A table of films that contain lead with their electron affinity, minimum direct gap and surface energy

Here are 13 films that contain lead. For each one the table gives the electron affinity, minimum direct gap and surface energy. These are calculated values, from PBE runs in GPAW.

<table>
<tr><th>crystal</th><th>crystal structure</th><th>film</th><th>electron affinity (eV)</th><th>minimum direct gap (eV)</th><th>surface energy (J/m²)</th></tr>
<tr><td>PbS(110)</td><td>rock salt</td><td>4.3 Å</td><td>3.066</td><td>1.92</td><td>0.16</td></tr>
<tr><td>PbSb2O6(11-20)</td><td>P-31m</td><td>5.4 Å</td><td>4.386</td><td>2.62</td><td>0.75</td></tr>
<tr><td>SnPb3Te3Se(110)</td><td>P4/mmm</td><td>6.4 Å</td><td>3.417</td><td>0.91</td><td>0.08</td></tr>
<tr><td>Ca2PbF6(10-10)</td><td>P-3m1</td><td>3.5 Å</td><td>3.539</td><td>4.54</td><td>0.38</td></tr>
<tr><td>Pb3SeS2(100)</td><td>C2/m</td><td>19.3 Å</td><td>4.048</td><td>0.45</td><td>0.31</td></tr>
<tr><td>Si2Pb(11-20)</td><td>P3m1</td><td>4.2 Å</td><td>4.307</td><td>0.73</td><td>0.57</td></tr>
<tr><td>Pb6SeS5(100)</td><td>C2/m</td><td>12.8 Å</td><td>3.427</td><td>1.11</td><td>0.27</td></tr>
<tr><td>BaPbSeS(11-20)</td><td>R3m</td><td>6.8 Å</td><td>2.857</td><td>1.19</td><td>0.52</td></tr>
<tr><td>SnPbTe2(11-20)</td><td>R-3m</td><td>4.6 Å</td><td>3.688</td><td>0.99</td><td>0.16</td></tr>
<tr><td>Pb3Te2Se(11-20)</td><td>P-3m1</td><td>9.1 Å</td><td>3.816</td><td>1.01</td><td>0.22</td></tr>
<tr><td>YPbPS(110)</td><td>P4/mmm</td><td>5.8 Å</td><td>2.882</td><td>0.55</td><td>0.40</td></tr>
<tr><td>GePbSe2(110)</td><td>P4/mmm</td><td>11.9 Å</td><td>3.593</td><td>0.86</td><td>-0.02</td></tr>
<tr><td>Pb5SeS4(010)</td><td>C2/m</td><td>6.4 Å</td><td>4.274</td><td>0.31</td><td>0.50</td></tr>
</table>

- Of all the crystals here, Ca2PbF6(10-10) has the largest minimum direct gap: 4.54 eV. At the other end sits Pb5SeS4(010), with 0.31 eV.
- The minimum direct gap says little about the electron affinity here. The two do not follow each other in any clear way.
- For the 7 crystals that contain selenium, the minimum direct gap averages 0.83 eV. For all the others it averages 1.89 eV.